## Point defects in crystals that contain antimony compared by outward shift of the neighbours, maximum shift of a host atom and defect formation energy

For 9 point defects in crystals that contain antimony we calculated the outward shift of the neighbours, maximum shift of a host atom and defect formation energy with PET-OMat-S, running UPET, and the results are summarised below.

| crystal | crystal structure | defect | mean outward shift of neighbours (Å) | max. shift of a host atom (Å) | defect formation energy (eV) |
|---|---|---|---|---|---|
| AlInSbP | Pmm2 | Al vacancy, cell of 31 atoms | -0.250 | 0.5 | 2.40 |
| In2SbAs | R3m | In-on-As antisite (site 1 of 2), cell of 32 atoms | 0.119 | 0.2 | 1.53 |
| AlGa4Sb5 | R3m | Sb vacancy (site 3 of 5), cell of 29 atoms | -0.156 | 0.7 | 2.55 |
| AlGa4Sb3As2 | R3m | Sb vacancy (next to 1 Al and 3 Ga), cell of 29 atoms | -0.310 | 0.6 | 2.57 |
| Ga3Sb2P | P3m1 | Sb vacancy (site 2 of 2), cell of 23 atoms | -0.274 | 0.5 | 2.28 |
| MnPtSb | half-Heusler | Mn vacancy, cell of 23 atoms | 0.072 | 0.1 | 0.85 |
| AlGaSbAs | Pm | Al vacancy (site 2 of 4), cell of 31 atoms | -0.240 | 0.4 | 2.13 |
| Hf6NiSb2 | P-62m | Hf vacancy (14-fold site), cell of 26 atoms | -0.056 | 0.1 | 2.48 |
| Ga4SbAs3 | P-43m | Ga-on-As antisite, cell of 32 atoms | -0.017 | 0.1 | 1.55 |

On the whole, the defect formation energy is lower where the outward shift of the neighbours is larger. One exception is the Sb vacancy in AlGa4Sb5, whose outward shift of the neighbours of -0.156 Å is larger than the -0.274 Å of the Sb vacancy in Ga3Sb2P, whilst its defect formation energy, 2.55 eV, is higher than 2.28 eV. At the top end, the Sb vacancy in AlGa4Sb3As2 reaches a defect formation energy of 2.57 eV, and at the bottom end the Mn vacancy in MnPtSb has 0.85 eV. The mean defect formation energy is 2.41 eV for the 4 crystals that contain aluminium and 1.74 eV for the others. Each defect is neutral, and its energy assumes atoms are exchanged with the pure elements.